For 8 sheets that contain sulfur I calculated the ionisation energy and band gap with TPSS, using VASP. The results are in the table. Before these calculations I had relaxed all crystal structures with PBE+D3(BJ).

| crystal | form | ionisation energy (eV) | band gap (eV) |
|---|---|---|---|
| MoS2 | 3 layers | 5.3 | 1.0 |
| WSeS | single layer | 5.4 | 1.7 |
| In2SeS | 2 layers | 5.8 | 1.3 |
| WMoS4 | single layer | 5.9 | 1.8 |
| SnSeS | 2 layers | 6.2 | 0.9 |
| ZrHf2S6 | 2 layers | 6.4 | 1.1 |
| ZrSnS4 | 2 layers | 6.6 | 0.3 |
| SnS2 | 4 layers | 6.7 | 1.4 |

The ionisation energy ranges from 5.3 eV for MoS2 to 6.7 eV for SnS2. There is no clear tendency linking ionisation energy and band gap among these entries. Taking only the 3 crystals that contain tin, I get a mean ionisation energy of 6.5 eV, against 5.8 eV for all other entries.